Films that contain iron: mean nearest-neighbour distance and surface energy

We calculated the mean nearest-neighbour distance and surface energy of 13 films that contain iron with EAM, using LAMMPS. The values are collected below.

```
crystal       crystal structure    film  mean nearest-neighbour distance (Å)  surface energy (J/m²)
Fe5Ni(100)                 Cmmm   6.0 Å                               2.4522                    1.5
Fe2CoCu(110)               Pmmm   4.2 Å                               2.4709                    1.5
FePd3(111)           Cu3Au type   6.7 Å                               2.6662                    1.6
FeCu3(110)               P4/mmm   3.6 Å                               2.5194                    1.6
Fe3Co(100)                 Pmma   5.9 Å                               2.4451                    1.6
FeCoPd2(110)               Pmmm   8.7 Å                               2.5922                    1.6
FeNi2(110)                 Pmmm   4.0 Å                               2.4377                    1.7
FeNi(110)                P4/mmm   3.4 Å                               2.4776                    1.7
FeCu(11-20)                R-3m   4.9 Å                               2.4901                    1.7
Fe2Ni(0001)               P-3m1   9.8 Å                               2.4158                    1.9
FeMo2(11-20)          CdI2 type  10.9 Å                               2.6052                    2.0
FeCo(100)                  Cmmm   5.6 Å                               2.4324                    2.0
FeNiPt2(110)               Pmmm   8.6 Å                               2.5422                    2.4
```

In this set, the mean nearest-neighbour distance does not follow the surface energy in any clear way.